Calculated electron affinity, minimum direct gap and ionisation energy for films with (11-20) faces that contain tellurium

Each of the 17 films with (11-20) faces that contain tellurium in the table was calculated with PBE0@PBE in GPAW, and the table gives the resulting electron affinity, minimum direct gap and ionisation energy. The calculations start from structures that had previously been relaxed with PBE.

```
crystal	crystal structure	film	electron affinity (eV)	minimum direct gap (eV)	ionisation energy (eV)
Mg3TeSeS(11-20)	P3m1	8.6 Å	2.843	3.77	6.614
MgZnTe2(11-20)	P3m1	6.7 Å	2.749	3.76	6.491
Cd2TeSe(11-20)	P3m1	4.5 Å	3.032	3.59	6.626
Zn3TeSeS(11-20)	P3m1	8.2 Å	3.171	3.33	6.504
Zn2TeSe(11-20)	R3m	6.3 Å	3.142	3.28	6.422
BeCdTeSe(11-20)	P3m1	8.3 Å	3.238	3.27	6.507
MgZnCdTe3(11-20)	P3m1	9.1 Å	3.143	3.20	6.346
MgCdTe2(11-20)	R3m	13.9 Å	3.358	3.03	6.388
ZnCdTe2(11-20)	R3m	9.0 Å	3.202	2.93	6.134
SrCaTeS(11-20)	R3m	6.6 Å	2.124	2.83	4.953
Cd2TeS(11-20)	R3m	8.9 Å	3.671	2.75	6.425
CdTe(11-20)	wurtzite	11.7 Å	3.477	2.72	6.196
ZnCd3Te2Se2(11-20)	P3m1	11.1 Å	3.643	2.58	6.227
SnPbTeSe(11-20)	R3m	4.5 Å	3.055	2.37	5.415
MgHgTeSe(11-20)	R3m	13.5 Å	3.812	2.26	6.073
SnPbTeS(11-20)	R3m	8.8 Å	3.132	2.20	5.198
GeTe(11-20)	R3m	10.6 Å	3.818	1.63	5.444
```

The highest ionisation energy in the table belongs to Cd2TeSe(11-20) (6.626 eV), the lowest to SrCaTeS(11-20) (4.953 eV). Crystals with a larger minimum direct gap tend to have a higher ionisation energy as well, though not in every case.

A departure from this pattern is seen for SrCaTeS(11-20) and MgHgTeSe(11-20). Their minimum direct gaps are 2.83 eV and 2.26 eV, so SrCaTeS(11-20) has the larger minimum direct gap, but the ionisation energies are 4.953 eV and 6.073 eV, so the ionisation energy of SrCaTeS(11-20) is lower. The same kind of deviation appears for MgZnCdTe3(11-20) and Cd2TeS(11-20). With 3.20 eV, MgZnCdTe3(11-20) has the larger minimum direct gap of the two (against 2.75 eV for Cd2TeS(11-20)), and yet its ionisation energy of 6.346 eV is lower than the value of 6.425 eV for Cd2TeS(11-20).